## Densities of states near the Fermi level computed for crystals that contain nickel

This table contains calculated values of the densities of states near the Fermi level for 17 crystals that contain nickel. The calculations were made with r2SCAN in GPAW. The mean atomic mass is not a calculated result but follows from the formula.

```
crystal,DOS within 0.2 eV of the Fermi level (states/eV per atom),mean atomic mass (u)
NiCuAuSn (Pmm2),0.41,109
HfNi2Sb (P6_3/mmc),0.66,104
InNiAg (P3m1),0.47,94
NiAg2 (Immm),0.63,91
Al2NiW (Heusler),0.76,74
NiBiO3 (cubic perovskite),0.24,63
NiBiO3 (R-3c),0.37,63
KNi2Se2 (I4/mmm),1.11,63
CoNiSiGe (Pm),0.31,55
Co2NiSi (Heusler),0.77,51
Al3Ni2Cu3 (C2/m),0.31,49
Al5Ni3CuRh (P4mm),0.35,48
NiSi (Pmmn),0.26,43
CoNiRuSi6 (P3m1),0.31,43
Co2NiSi6 (P-3m1),0.21,38
NiSi2P3 (Imm2),0.22,35
ScNiO3 (R-3c),0.12,30
```

A tendency is seen for the mean atomic mass to be higher in crystals whose density of states near the Fermi level is higher. An exception is KNi2Se2: its density of states near the Fermi level is higher than that of NiCuAuSn (1.11 states/eV per atom against 0.41 states/eV per atom), yet its mean atomic mass is lower (63 u against 109 u).

A density of states near the Fermi level of 1.11 states/eV per atom is calculated for KNi2Se2, the highest value in the table. The lowest, 0.12 states/eV per atom, belongs to ScNiO3. A mean density of states near the Fermi level of 0.24 states/eV per atom is found for the 3 crystals that contain oxygen, compared with 0.48 states/eV per atom for the rest.